**Films that contain antimony: work function and density of states near the Fermi level**

For 14 films that contain antimony, the work function and density of states near the Fermi level are given in the following table. The values were obtained from calculations with LDA in SIESTA.

```
crystal,crystal structure,film,work function (eV),DOS within 0.2 eV of the Fermi level (states/eV per atom)
GaInBiSb(11-20),R3m,6.8 Å,4.49,0.1
Cu3Sb(100),–,"9 Å, Cu at the surface",4.57,0.3
Cu3Ag3Sb2(100),–,"9 Å, Ag at the surface",4.62,0.3
MnPtSb(110),half-Heusler,8.8 Å,4.65,0.3
ScSb(110),rock salt,10.2 Å,4.25,0.4
InSb(100),I-4m2,17.4 Å,4.34,0.4
GeSnSb2(110),I-42d,8.6 Å,4.48,0.4
Ni3Sn2Sb2(001),C2/m,15.1 Å,4.26,0.4
PdBiSb(010),P-1,10.9 Å,4.48,0.5
VGe2Sb(11-20),R3m,5.5 Å,4.37,0.5
NiSb2(001),Pnnm,5.8 Å,4.63,0.5
MnNi2Sb(110),Heusler,6.2 Å,4.54,0.7
TiGaSb(100),Fdd2,6.6 Å,4.17,0.9
NiSb(10-10),NiAs type,3.4 Å,4.91,1.1
```

The work function does not follow the density of states near the Fermi level in any clear way for the crystals listed here. The work function ranges from 4.17 eV for TiGaSb(100) to 4.91 eV for NiSb(10-10).